Here we have 12 crystals of space group Pmm2 that contain phosphorus, and for each one the Debye temperature, estimated Vickers hardness and lattice parameter a were calculated with PET-OMat-S, using UPET.

| crystal | elastic Debye temperature (K) | estimated Vickers hardness (GPa) | a (Å) |
|---|---|---|---|
| GaBAsP | 484 | 9.7 | 3.59 |
| Al5GaAsP5 | 482 | 6.9 | 3.92 |
| AlGa3P3N | 478 | 8.6 | 3.70 |
| Al5GaAs3P3 | 426 | 6.4 | 3.97 |
| AlGaInP3 | 387 | 6.2 | 3.99 |
| Al6Sb3AsP2 | 348 | 5.2 | 4.17 |
| AlGaSbP | 332 | 5.4 | 4.13 |
| AlGaIn2As2P2 | 312 | 5.1 | 4.11 |
| Al6Sb5P | 301 | 4.5 | 4.32 |
| Ga3In3As5P | 272 | 4.6 | 4.19 |
| AlIn3SbAsP2 | 270 | 4.3 | 4.31 |
| GaIn3SbP3 | 265 | 4.2 | 4.23 |

Of all the crystals here, the lattice parameter a is largest for Al6Sb5P (4.32 Å) and smallest for GaBAsP (3.59 Å). Looking across the table, a larger lattice parameter a tends to come with a lower estimated Vickers hardness. The tendency does not hold for every pair. Al6Sb5P has the larger lattice parameter a (4.32 Å against 4.23 Å for GaIn3SbP3), yet its estimated Vickers hardness of 4.5 GPa is higher than that of GaIn3SbP3, at 4.2 GPa.

These calculations don't tell us whether all of these crystals can actually be made, and some of them exist only on paper.